We consider 12 crystals that contain silicon. Their density and volume per atom were calculated at the PBEsol level with Quantum ESPRESSO and are listed in the table.

```json
[
  {"crystal": "SiGeSO3", "structure": "P1", "density (g/cm³)": 2.92, "volume per atom (Å³)": 17.14},
  {"crystal": "Si5C3", "structure": "P-43m", "density (g/cm³)": 2.94, "volume per atom (Å³)": 12.45},
  {"crystal": "Si4Ge", "structure": "C2", "density (g/cm³)": 3.00, "volume per atom (Å³)": 20.49},
  {"crystal": "Si6GeC5", "structure": "C2", "density (g/cm³)": 3.49, "volume per atom (Å³)": 11.94},
  {"crystal": "BSi2As", "structure": "I-42d", "density (g/cm³)": 3.65, "volume per atom (Å³)": 16.15},
  {"crystal": "Si5GeSn2", "structure": "Cm", "density (g/cm³)": 3.98, "volume per atom (Å³)": 23.51},
  {"crystal": "Si9Sn5", "structure": "R3m", "density (g/cm³)": 4.04, "volume per atom (Å³)": 24.85},
  {"crystal": "SiGe2", "structure": "P-3m1", "density (g/cm³)": 4.41, "volume per atom (Å³)": 21.75},
  {"crystal": "Zn2MoSiO7", "structure": "Cm", "density (g/cm³)": 4.62, "volume per atom (Å³)": 11.99},
  {"crystal": "Ti3Si", "structure": "Pmmn", "density (g/cm³)": 4.72, "volume per atom (Å³)": 15.09},
  {"crystal": "VCoSi2", "structure": "P2_1", "density (g/cm³)": 5.84, "volume per atom (Å³)": 11.80},
  {"crystal": "HfTi2VSi4", "structure": "Pmmm", "density (g/cm³)": 6.27, "volume per atom (Å³)": 14.48}
]
```

Sorting the crystals by volume per atom does not bring any clear order into their densities. Density follows directly from two quantities, the mean atomic mass and the volume per atom, as their ratio. If the mass is given in u and the volume in Å³, a factor of 1.6605 converts the result to g/cm³.

Of all entries, Si9Sn5 shows the largest volume per atom and VCoSi2 the smallest, at 24.85 Å³ and 11.80 Å³ respectively. Si6GeC5 and VCoSi2 have nearly the same volume per atom, 11.94 Å³ and 11.80 Å³, but clearly different densities, 3.49 g/cm³ and 5.84 g/cm³.